### Density, minimum direct gap and volume per atom for a set of crystals that contain sulfur

Here we give the density, minimum direct gap and volume per atom of 8 crystals that contain sulfur. The values come from LDA calculations in CP2K 2026.2. Note one point about the mean atomic mass. It is taken from the formula, not calculated.

| crystal | structure | density (g/cm³) | mean atomic mass (u) | minimum direct gap (eV) | volume per atom (Å³) |
|---|---|---|---|---|---|
| SbSI | Pnma | 5.5 | 94 | 1.5 | 28.039 |
| Ga8Te3Se3S2 | P3m1 | 5.1 | 78 | 0.2 | 25.041 |
| MgHgS2 | P-4m2 | 5.1 | 72 | 1.0 | 23.512 |
| Zr3Se2S4 | C2/m | 4.7 | 62 | 0.6 | 21.970 |
| MgZnCd2S4 | R3m | 4.1 | 55 | 1.4 | 22.406 |
| Zn2GaCuS4 | I-42m | 4.5 | 49 | 1.3 | 18.279 |
| Mg3Se2S | P-3m1 | 3.8 | 44 | 2.4 | 19.173 |
| Ca5S4O | I4/mmm | 2.8 | 34 | 2.0 | 20.355 |

Of all crystals here, SbSI has the largest volume per atom. Its value is 28.039 Å³. The smallest volume per atom belongs to Zn2GaCuS4, with 18.279 Å³. The table shows a trend. When the volume per atom is larger, the mean atomic mass is mostly higher too. Among the departures from this tendency is Ca5S4O. Its volume per atom of 20.355 Å³ exceeds the 18.279 Å³ of Zn2GaCuS4, whereas its mean atomic mass (34 u) is lower than the 49 u found for Zn2GaCuS4.